## A table of sheets that contain oxygen with their minimum direct gap, electron affinity and ionisation energy

Below are 7 sheets that contain oxygen. Their minimum direct gap, electron affinity and ionisation energy come from r2SCAN calculations carried out in VASP 6.6.1. The structures used here had first been relaxed with r2SCAN+D3(BJ).

| crystal | form | minimum direct gap (eV) | electron affinity (eV) | ionisation energy (eV) |
|---|---|---|---|---|
| BiBrO | 2 layers | 3.0 | 4.78 | 7.45 |
| AlClO | 3 layers | 7.1 | 1.37 | 8.22 |
| PbO | single layer | 3.2 | 1.83 | 4.96 |
| ZnCdH4O4 | 2 layers | 2.8 | 1.52 | 4.26 |
| SnO | 3 layers | 2.2 | 3.75 | 4.39 |
| SnO2 | 2 layers | 3.3 | 5.69 | 8.69 |
| PtO2 | 2 layers | 2.4 | 5.46 | 7.28 |

Of all entries, AlClO has the largest minimum direct gap (7.1 eV) and SnO has the smallest (2.2 eV). The minimum direct gap and the ionisation energy tend to rise together: a larger minimum direct gap usually means a higher ionisation energy. For AlClO and SnO2, the minimum direct gap is 7.1 eV and 3.3 eV, and the ionisation energy is 8.22 eV and 8.69 eV. Here the crystal with the larger minimum direct gap has the lower ionisation energy, against the tendency.